Crystals of space group I4/mmm that contain oxygen: volume per atom and density

Using UPET at the PET-OMat-S level, we obtain the volume per atom and density for 9 crystals of space group I4/mmm that contain oxygen. The table below summarizes them. The calculations do not produce the mean atomic mass. We obtain it from the formula.

```
crystal     volume per atom (Å³)  density (g/cm³)  mean atomic mass (u)
Sr2CuBr2O2                 21.40              4.8                 61.51
Sr2HfO4                    15.50              6.4                 59.68
Sr2ZrO4                    15.79              5.0                 47.21
Bi2SO2                     18.11              8.8                 96.40
Na2HgO2                    16.12              5.7                 55.71
Gd2TeO2                    19.97              7.9                 94.82
Ba2NbFeO6                  13.87              6.2                 51.94
Sr2TiO4                    13.95              4.9                 41.01
Ag4WO4                     14.71              8.5                 75.48
```

The mean atomic mass and the density largely move together: where the mean atomic mass is higher, the density is usually higher too. Compare Sr2CuBr2O2 with Ba2NbFeO6. The mean atomic mass of Sr2CuBr2O2 is higher (61.51 u against 51.94 u), while its density is lower (4.8 g/cm³ against 6.2 g/cm³). The lower density of Sr2CuBr2O2 compared with Ba2NbFeO6 comes from the space its atoms fill. With a volume per atom of 21.40 Å³ against 13.87 Å³, Sr2CuBr2O2 falls below Ba2NbFeO6 in density despite its heavier atoms.